The table below lists outward shift of the neighbours, density of states near the Fermi level, defect formation energy and maximum shift of a host atom for 16 point defects in crystals that contain zirconium, all calculated with r2SCAN+D3(BJ) in the unnamed plane-wave code.

```
crystal      crystal structure                                                defect  mean outward shift of neighbours (Å)  DOS within 0.4 eV of the Fermi level (states/eV per atom)  defect formation energy (eV)  max. shift of a host atom (Å)
ZrPt3Si4                    Pm            Pt vacancy (site 1 of 3), cell of 31 atoms                                  -0.2                                                      0.346                           1.4                          1.487
Zr2TaGe2                P4/mbm                          Zr vacancy, cell of 39 atoms                                  -0.1                                                      0.490                           4.4                          0.208
Zr3TiTe7Se                P3m1     Ti-on-Te antisite (site 2 of 7), cell of 36 atoms                                  -0.1                                                      0.566                           3.8                          0.163
Zr3Te2                  I4/mmm           Zr vacancy (13-fold site), cell of 24 atoms                                   0.0                                                      0.687                           2.8                          0.248
ZrHfTe2S2                 P3m1                   Hf-on-Zr antisite, cell of 24 atoms                                   0.0                                                      0.122                           0.1                          0.035
ZrTiInN                  P-6m2  In vacancy (next to 6 In and 6 Ti), cell of 31 atoms                                   0.0                                                      0.512                           2.6                          0.060
Zr5S8                     R-3m            Zr vacancy (site 2 of 3), cell of 25 atoms                                   0.0                                                      0.242                           2.8                          0.074
ZrTi2N3                 I4/mmm   N vacancy (next to 2 Ti and 4 Zr), cell of 29 atoms                                   0.0                                                      0.402                           3.5                          0.059
ZrTa5C6                  P-3m1             C vacancy (site 1 of 3), cell of 47 atoms                                   0.0                                                      0.278                           0.9                          0.044
Zr3Te2S4                  P3m1             S vacancy (site 2 of 4), cell of 35 atoms                                   0.0                                                      0.305                           4.4                          0.052
ZrHfTe2Se2                P3m1           Se vacancy (next to 3 Zr), cell of 23 atoms                                   0.1                                                      0.316                           4.1                          0.055
ZrTaSn2Se8                P2/m  Se vacancy (next to 2 Sn and 1 Ta), cell of 35 atoms                                   0.1                                                      0.168                           1.4                          0.504
ZrTi4N5                   C2/m            Ti vacancy (site 1 of 2), cell of 29 atoms                                   0.1                                                      0.294                           3.1                          0.143
ZrTiH2                    Pmmm                   Zr-on-Ti antisite, cell of 32 atoms                                   0.1                                                      0.525                          -0.1                          0.118
ZrHf2Nb2S10                 Cm            S vacancy (site 4 of 10), cell of 29 atoms                                   0.3                                                      0.227                           2.9                          0.349
Zr2HfNbTe8                C2/m            Te vacancy (site 2 of 4), cell of 23 atoms                                   0.4                                                      0.392                           2.9                          0.561
```

Density of states near the Fermi level and maximum shift of a host atom show no clear relation here. The Pt vacancy in ZrPt3Si4 has the largest maximum shift of a host atom here (1.487 Å), and the Hf-on-Zr antisite in ZrHfTe2S2 the smallest (0.035 Å). All defects here are neutral, with energies given for atoms exchanged with the pure elements.